# Crystals of two elements: formation energy and minimum direct gap

PBEsol calculations in VASP supplied the formation energy and minimum direct gap of the 7 crystals of two elements in the following table. The mean atomic mass is fixed by the composition and is not an outcome of the calculations.

```
crystal     structure  formation energy (eV/atom)  minimum direct gap (eV)  mean atomic mass (u)
Na2S     antifluorite                      -1.067                      2.4                  26.0
Co2O3            R-3c                      -1.183                      0.6                  33.2
SrO2             Cmcm                      -1.979                      2.9                  39.9
MgTe         wurtzite                      -0.823                      2.4                  76.0
BaBr2        fluorite                      -2.404                      4.7                  99.0
Cs2Te            Pnma                      -1.027                      1.8                 131.1
HgSe           P3_121                      -0.106                      0.6                 139.8
```

No crystal in the table exceeds HgSe in formation energy (-0.106 eV/atom), and none falls below BaBr2 (-2.404 eV/atom). Sorting the table by minimum direct gap shows the formation energy decreasing for the most part. MgTe and Co2O3 do not fit the pattern. With 2.4 eV, MgTe has a larger minimum direct gap than Co2O3 with 0.6 eV, yet the formation energy of MgTe (-0.823 eV/atom) is higher than that of Co2O3 (-1.183 eV/atom).